Table of minimum direct gaps for crystals of three elements

VASP 6.6.1 calculations with revTPSS gave the minimum direct gaps of the 20 crystals of three elements in the table. Structures were relaxed beforehand with r2SCAN+D3(BJ). The mean atomic mass is taken from the formula, not computed.

```
crystal           mean atomic mass (u)  minimum direct gap (eV)
FeC5O5 (C2/c)                     17.8                     3.76
Ga2TeSe (P6_3mc)                  86.5                     0.68
Pt4SeS7 (P3m1)                    90.3                     0.82
InB5N6 (P-62m)                    21.1                     3.29
ZrSn3Se8 (P-3m1)                  89.9                     0.29
As2Te2S (Cm)                      87.4                     0.42
MgSn3O4 (P4mm)                    55.6                     1.70
In2TeSe (C2/m)                   109.1                     0.77
WSeS (P-3m1)                      98.3                     0.85
MoSeS (P-3m1)                     69.0                     0.76
MgSn3O4 (Pmm2)                    55.6                     1.89
Ga4Se3S (Cm)                      68.5                     1.32
Ga3InSe4 (P3m1)                   80.0                     0.86
ScB5N6 (P-62m)                    15.3                     2.42
ZrSn3S8 (C2/m)                    58.7                     1.08
AlB5N6 (P-62m)                    13.8                     4.00
GaB5N6 (P-62m)                    17.3                     4.01
AuBiCl4 (Cmmm)                    91.3                     1.05
Mg2H2O3 (P-3m1)                   14.1                     4.39
Ga3InTe4 (P3m1)                  104.3                     0.60
```

The minimum direct gap is largest for Mg2H2O3 (4.39 eV) and smallest for ZrSn3Se8 (0.29 eV). A higher mean atomic mass generally goes with a smaller minimum direct gap here, though not in every case. Not every pair fits. Although the mean atomic mass of In2TeSe is higher than that of ZrSn3Se8 (109.1 u, 89.9 u), its minimum direct gap, 0.77 eV, is larger than the 0.29 eV of ZrSn3Se8. In the series AlB5N6 4.00 eV, GaB5N6 4.01 eV, InB5N6 3.29 eV, where one element moves down its group, the minimum direct gap does not change in one direction only.